# Results for crystals that contain tellurium: band gaps

For 12 crystals that contain tellurium, the band gaps were calculated with r2SCAN, using GPAW, and are collected in the table below. The mean atomic mass in the table is fixed by the formula of each crystal, so no calculation is needed for it.

```
crystal             band gap (eV)  mean atomic mass (u)
Rb2TeI6 (Fm-3m)              1.51                117.77
Ga2HgTe4 (I-4)               1.17                121.49
Zn4Cd4Te5Se3 (Pm)            1.04                 99.13
SrGa2Te4 (Cccm)              0.78                105.35
CaLaAgTeO6 (F-43m)           0.63                 51.05
Cd2TeS (P6_3mc)              0.45                 96.12
Sc2GeTe3Se (Imm2)            0.41                 89.19
Al4TeS3 (Pm-3m)              0.00                 41.46
CuSbTe2 (R3m)                0.00                110.13
Cd2TeSe (P4/mmm)             0.00                107.85
KGa2AuTe4 (I-4)              0.00                110.74
PtGe2Te2Se (Imm2)            0.00                112.42
```

In this table, the mean atomic mass and the band gap show no clear relation to each other.